**Computed Fermi velocity and density of states near the Fermi level of selected crystals with the bcc structure**

We calculated the Fermi velocity and density of states near the Fermi level of 8 crystals with the bcc structure with revPBE in FLEUR, and the table summarizes the results. We took the structures as relaxed with PBE and did not relax them again.

| crystal | mean Fermi velocity (×10⁵ m/s) | DOS within 0.2 eV of the Fermi level (states/eV per atom) |
|---|---|---|
| Mo | 7.831 | 0.625 |
| Fe | 4.008 | 0.950 |
| Ta | 5.867 | 1.349 |
| Nb | 5.542 | 1.535 |
| V | 3.909 | 1.787 |
| Mn | 2.582 | 2.017 |
| Ru | 3.533 | 2.047 |
| Ti | 2.950 | 2.313 |

Crystals with a higher density of states near the Fermi level mostly have a lower Fermi velocity, though this is a tendency and not a strict rule. The trend does not hold for Ta and Fe. The density of states near the Fermi level is 1.349 states/eV per atom for Ta and 0.950 states/eV per atom for Fe, while the Fermi velocity is 5.867 ×10⁵ m/s and 4.008 ×10⁵ m/s respectively, so the Fermi velocity of Ta is higher.